### Calculated bulk modulus and Young's modulus for crystals of space group I4/mmm

This table holds calculated values of the bulk modulus and Young's modulus for 7 crystals of space group I4/mmm. The calculations were done in UPET at the PET-OMAD-S level.

| crystal | bulk modulus (GPa) | Young's modulus (GPa) |
|---|---|---|
| Nb3Pt4 | 225.17 | 164 |
| YRu2Ge2 | 135.82 | 148 |
| CaRu2As2 | 103.30 | 141 |
| ZrPd2 | 153.05 | 115 |
| Bi2SeO2 | 84.00 | 82 |
| K2Na3Cl5 | 20.88 | 30 |
| CsO2 | 24.79 | 17 |

- Nb3Pt4 has the highest bulk modulus of the table, 225.17 GPa. At the other end is K2Na3Cl5, with 20.88 GPa.
- Crystals with a higher bulk modulus mostly have a higher Young's modulus as well, although this is a tendency rather than a strict rule.
- An exception appears with ZrPd2 and YRu2Ge2. The Young's modulus of ZrPd2 is lower (115 GPa, against 148 GPa for YRu2Ge2), even though ZrPd2 has the higher bulk modulus (153.05 GPa, against 135.82 GPa).